We calculate the band gaps of 8 crystals of three elements with PBEsol+D3, using GPAW, and collect the results in the table below. A relaxation with PBEsol precedes these calculations and fixes the structures. We take the mean atomic mass directly from the formula, not from the calculations.

```
crystal  structure  band gap (eV)  mean atomic mass (u)
Ge2Pb3C      I-4m2            0.0                129.81
K4CuP2        R-3m            0.0                 40.27
GaAgSe2      I-42d            0.2                 83.88
Cd2SiO4       Pbam            1.0                 45.27
Al3InP4      P-4m2            1.4                 39.96
AlAgS2       I-42d            1.8                 49.74
AlInO3    P6_3/mmc            2.2                 37.96
CaCO3         R-3c            5.0                 20.02
```

The mean band gap is 2.7 eV among the 3 crystals that contain oxygen and 0.7 eV among the others. In most cases a higher mean atomic mass comes with a smaller band gap. A comparison of AlAgS2 and K4CuP2 runs against this tendency. AlAgS2 has the higher mean atomic mass of the two (49.74 u against 40.27 u), while its band gap (1.8 eV) is larger than that of K4CuP2 (0.0 eV).